Screening of point defects in crystals that contain strontium by distance to the site's neighbours, substitution energy and change in volume per atom

For this screening we calculated the distance to the site's neighbours, substitution energy and change in volume per atom of 10 point defects in crystals that contain strontium using r2SCAN as implemented in VASP, and the results are collected in the table.

| crystal | crystal structure | defect | mean distance to neighbours (Å) | substitution energy (eV) | change in volume (%) |
|---|---|---|---|---|---|
| SrHfB2C2 | P-3m1 | N-doped, cell of 24 atoms | 1.749 | 1.0 | 0.0 |
| Sr3AlO | Pm-3m | N-doped, cell of 40 atoms | 2.558 | 4.2 | 0.7 |
| SrPd3O4 | Pm-3n | N-doped, cell of 32 atoms | 1.988 | 3.2 | 0.0 |
| SrAgAs | P6_3/mmc | Mg-doped, cell of 24 atoms | 2.581 | 0.5 | 0.8 |
| SrCd | CsCl type | Ca-doped, cell of 32 atoms | 3.415 | 0.0 | −1.0 |
| Sr3V2O8 | R-3m | Mo-doped, cell of 26 atoms | 1.816 | 3.3 | 2.1 |
| SrMg2Sb2 | P-3m1 | Al-doped, cell of 30 atoms | 2.793 | 1.8 | −0.5 |
| SrB6 | Pm-3m | La-doped, cell of 56 atoms | 3.073 | −1.0 | −0.5 |
| Sr3P4 | Fdd2 | S-doped, cell of 28 atoms | 2.543 | −0.2 | 0.6 |
| SrPd5 | P6/mmm | Zr-doped, cell of 36 atoms | 3.268 | 0.4 | −1.1 |

Among these crystals, Ca-doped SrCd has the largest distance to the site's neighbours, at 3.415 Å, while N-doped SrHfB2C2 has the smallest distance to the site's neighbours, at 1.749 Å. Sorting the table by change in volume per atom shows that the distance to the site's neighbours mostly goes the other way, so a larger change in volume per atom tends to go with a smaller distance to the site's neighbours. An exception to this trend shows up with Mg-doped SrAgAs and N-doped SrHfB2C2. Although Mg-doped SrAgAs has the larger change in volume per atom of the two (0.8 % against 0.0 %), its distance to the site's neighbours is larger, at 2.581 Å against 1.749 Å.